**Results for crystals that contain caesium: density, band gap and formation energy**

Calculations with PBEsol in the unnamed plane-wave code were made for 9 crystals that contain caesium, and the density, band gap and formation energy obtained from them are listed below.

\begin{tabular}{lrrr}
\hline
crystal & density (g/cm³) & band gap (eV) & formation energy (eV/atom) \\
\hline
CsSnCl3 (Pnma) & 3.83 & 3.017 & -1.50 \\
Cs2InCuCl6 (Fm-3m) & 4.23 & 0.000 & -1.43 \\
CsKOs4O12 (I-4m2) & 7.26 & 0.000 & -1.29 \\
Cs2WBr6 (Fm-3m) & 5.25 & 0.000 & -1.22 \\
CsTl3Sn2Cl12 (P-4m2) & 4.69 & 2.348 & -1.20 \\
CsTlOs4O12 (I-4m2) & 8.33 & 0.000 & -1.18 \\
Cs2CuPBr6 (P4/mmm) & 4.90 & 0.000 & -1.04 \\
Cs2NaCuO2 (C2/m) & 3.60 & 1.024 & -1.03 \\
Cs2O (Pnnm) & 4.94 & 0.973 & -1.01 \\
\hline
\end{tabular}

No clear relation between the density and the formation energy appeared in this table.